For 9 crystals that contain oxygen, the table gives the birefringence, density and refractive index as calculated in VASP at the PBEsol level.

```
crystal    structure  birefringence, extraordinary less ordinary index  density (g/cm³)  long-wavelength refractive index
Li8TiO6          R-3                                            0.0282            2.694                               1.9
CaZrMoO6        P312                                           −0.4160            4.492                               2.2
YCuO2       P6_3/mmc                                           −0.1340            5.082                               2.2
CaSnO3           R-3                                           −0.0931            5.134                               2.0
CaLaAlO4        I4mm                                            0.0269            5.365                               2.1
ZrSnO4         I-4m2                                            0.0097            5.372                               2.1
SrMo2PbO8        I-4                                           −0.0480            5.842                               2.1
ZrO2        P4_2/nmc                                           −0.1259            6.145                               2.4
MgHfO3           R3c                                           −0.0228            7.406                               2.0
```

In this table the refractive index and the density show no clear relation.